## Results for crystals of three elements: mean nearest-neighbour distance, Young's modulus, Poisson's ratio and bulk modulus

Calculated mean nearest-neighbour distance, Young's modulus, Poisson's ratio and bulk modulus for 6 crystals of three elements are given in the table. The calculations used PBE+D3 as implemented in CP2K 2026.2.

\begin{tabular}{lrrrrr}
\hline
crystal & structure & mean nearest-neighbour distance (Å) & Young's modulus (GPa) & Poisson's ratio & bulk modulus (GPa) \\
\hline
SiSnC2 & R3m & 1.828 & 229.4 & 0.211 & 133 \\
Ga2SeS & P-6m2 & 2.419 & 57.2 & 0.237 & 36 \\
NaLiS & half-Heusler & 2.652 & 43.6 & 0.295 & 35 \\
GaAgTe2 & I-42d & 2.686 & 42.8 & 0.346 & 46 \\
Cd3HgTe4 & P-43m & 2.838 & 33.4 & 0.359 & 40 \\
CsRbBr2 & R-3m & 3.603 & 14.1 & 0.272 & 10 \\
\hline
\end{tabular}

The mean nearest-neighbour distance ranges from 1.828 Å for SiSnC2 to 3.603 Å for CsRbBr2. Sorting the crystals by mean nearest-neighbour distance gives exactly the reverse of the order by Young's modulus, with no exceptions.